### Calculated Fermi velocity, band gap and mean nearest-neighbour distance for crystals that contain gallium

For 15 crystals that contain gallium, we calculated the Fermi velocity, band gap and mean nearest-neighbour distance with LAK in VASP, and the results are gathered in the table below. We should keep in mind that the mean atomic mass comes from the formula alone, not from the calculations.

| crystal | structure | mean Fermi velocity (×10⁵ m/s) | band gap (eV) | mean atomic mass (u) | mean nearest-neighbour distance (Å) |
|---|---|---|---|---|---|
| Ga2Au | antifluorite | 11.40 | 0.00 | 112.1 | 2.6923 |
| Ga2Pd | antifluorite | 11.29 | 0.00 | 82.0 | 2.6156 |
| Li2GaAu | F-43m | 10.80 | 0.00 | 70.1 | 2.7085 |
| GaAs | rock salt | 8.95 | 0.00 | 72.3 | 2.7029 |
| GaAs | NiAs type | 7.21 | 0.00 | 72.3 | 2.7102 |
| GaAlAs2 | R-3m | 6.99 | 0.00 | 61.6 | 2.6598 |
| Ga2PN | P4/mmm | 5.00 | 0.00 | 46.1 | 2.3879 |
| GaRu | CsCl type | 4.78 | 0.00 | 85.4 | 2.6343 |
| GaAuRe2 | P4/mmm | 4.56 | 0.00 | 159.8 | 2.6681 |
| Ta3Ga | Cmmm | 4.37 | 0.00 | 153.1 | 2.8110 |
| HfGa | WC type | 4.14 | 0.00 | 124.1 | 2.9362 |
| VGa | P4/mmm | 4.09 | 0.00 | 60.3 | 2.6654 |
| V3Ga | Cmmm | 3.22 | 0.00 | 55.6 | 2.6029 |
| TiGaNi2 | Heusler | 2.96 | 0.00 | 58.7 | 2.5640 |
| AlGaCo2 | P4/mmm | 2.44 | 0.00 | 53.6 | 2.4771 |

- Crystals with a higher mean atomic mass mostly have a larger mean nearest-neighbour distance as well, although this is a tendency rather than a strict rule.
- Not every pair follows this. Although GaRu has a higher mean atomic mass than Li2GaAu (85.4 u against 70.1 u), its mean nearest-neighbour distance is smaller (2.6343 Å against 2.7085 Å).
- Likewise, GaAuRe2 and GaAs (NiAs type) do not follow the tendency. With 159.8 u, the mean atomic mass of GaAuRe2 is higher than the 72.3 u of GaAs (NiAs type), but its mean nearest-neighbour distance of 2.6681 Å is smaller than the 2.7102 Å found for GaAs (NiAs type).
- The mean nearest-neighbour distance ranges from 2.3879 Å for Ga2PN up to 2.9362 Å for HfGa.